Calculated minimum optical phonon frequency and mean nearest-neighbour distance of elemental crystals

For 14 elemental crystals, the minimum optical phonon frequency and mean nearest-neighbour distance were calculated with SevenNet-l3i5 in SevenNet. The values are given below.

```
crystal  structure  min. optical phonon at Γ (cm⁻¹)  mean nearest-neighbour distance (Å)
C         P6_3/mmc                              509                               1.5428
Ni             hcp                              142                               2.4822
Mg             hcp                              110                               3.1773
Cu             hcp                               99                               2.5528
Sb            R-3m                               95                               2.9422
Li             hcp                               92                               3.0448
Re             hcp                               80                               2.7636
Ge        P6_3/mmc                               66                               2.4910
Bi            R-3m                               65                               3.0989
Nb             hcp                               63                               2.8548
Zr          P6/mmm                               61                               2.9822
Ta             hcp                               50                               2.8594
Ga            Cmce                               49                               2.5261
Ti          P6/mmm                               31                               2.7010
```

Of all entries, the mean nearest-neighbour distance is largest for Mg, at 3.1773 Å, and smallest for C, at 1.5428 Å. Sorting by the minimum optical phonon frequency gives no clear ordering of the mean nearest-neighbour distance.